Here we turn to 14 crystals that contain nitrogen, whose mean nearest-neighbour distance, formation energy and density were calculated with PET-OMat-S. All calculations were made in UPET, and the table below sets out the results.

| crystal | structure | mean nearest-neighbour distance (Å) | formation energy (eV/atom) | density (g/cm³) |
|---|---|---|---|---|
| Y6ScInN8 | R-3m | 2.41 | -1.5399 | 5.93 |
| Zr7HfN8 | P2/m | 2.28 | -1.8179 | 7.99 |
| ZrNbCN | R3m | 2.26 | -1.1078 | 7.35 |
| Zr2TaN3 | I4/mmm | 2.24 | -1.5084 | 9.62 |
| Ta2Nb3VN6 | P3m1 | 2.20 | -1.1457 | 10.06 |
| GaInAsN | I2_12_12_1 | 2.19 | -0.1041 | 5.92 |
| ZrTi4N5 | I4/mmm | 2.10 | -1.7472 | 5.73 |
| Co8SiN | P-42m | 2.02 | 0.3013 | 7.21 |
| AlGa2In3N6 | P3m1 | 2.01 | -0.3096 | 6.02 |
| Al2GaIn2N5 | C2 | 1.97 | -0.6387 | 5.49 |
| Al2GaN3 | Cm | 1.91 | -1.1454 | 4.17 |
| SiN2 | Pa-3 | 1.62 | -0.5619 | 4.15 |
| Li4PC2N3 | Amm2 | 1.61 | -0.5393 | 1.41 |
| CaN2 | I4/mmm | 1.61 | -0.5995 | 2.90 |

The density tends to follow the mean nearest-neighbour distance. Crystals whose mean nearest-neighbour distance is larger mostly show a higher density, though not in every case. Exceptions exist, and Y6ScInN8 and Ta2Nb3VN6 provide one. Although Y6ScInN8 has the larger mean nearest-neighbour distance of the two, 2.41 Å against 2.20 Å, its density of 5.93 g/cm³ is lower than that of Ta2Nb3VN6, 10.06 g/cm³. GaInAsN and Co8SiN also do not follow the tendency. With 2.19 Å, the mean nearest-neighbour distance of GaInAsN is larger than the 2.02 Å of Co8SiN, while the density of GaInAsN, 5.92 g/cm³, is lower than that of Co8SiN, 7.21 g/cm³. If we separate the 4 crystals that contain zirconium from the rest, the mean density is 7.67 g/cm³ in the first group and 5.33 g/cm³ in the second. For Ta2Nb3VN6 the mean nearest-neighbour distance is 2.20 Å, for GaInAsN it is 2.19 Å, hardly different. The density of the two, 10.06 g/cm³ and 5.92 g/cm³, differs clearly.